### Fermi velocity and mean nearest-neighbour distance calculated for crystals of three elements

The table contains 7 crystals of three elements together with their Fermi velocity and mean nearest-neighbour distance, which were calculated with PW91 in SIESTA.

| crystal | structure | mean Fermi velocity (×10⁵ m/s) | mean nearest-neighbour distance (Å) |
|---|---|---|---|
| HfWN | P3m1 | 6.1 | 2.181 |
| HgPtAs2 | R3m | 6.0 | 2.488 |
| TaAlW | P-6m2 | 4.8 | 2.699 |
| Ta2PtW | P4/mmm | 3.9 | 2.809 |
| TiAl2Rh | P4/mmm | 3.6 | 2.773 |
| Co2PI | P-6m2 | 2.8 | 2.432 |
| MgCuO2 | R-3m | 1.4 | 2.130 |

Across the table, the Fermi velocity did not follow the mean nearest-neighbour distance in any clear way. At the top end, the mean nearest-neighbour distance of Ta2PtW was 2.809 Å. At the bottom end was MgCuO2, with a mean nearest-neighbour distance of 2.130 Å.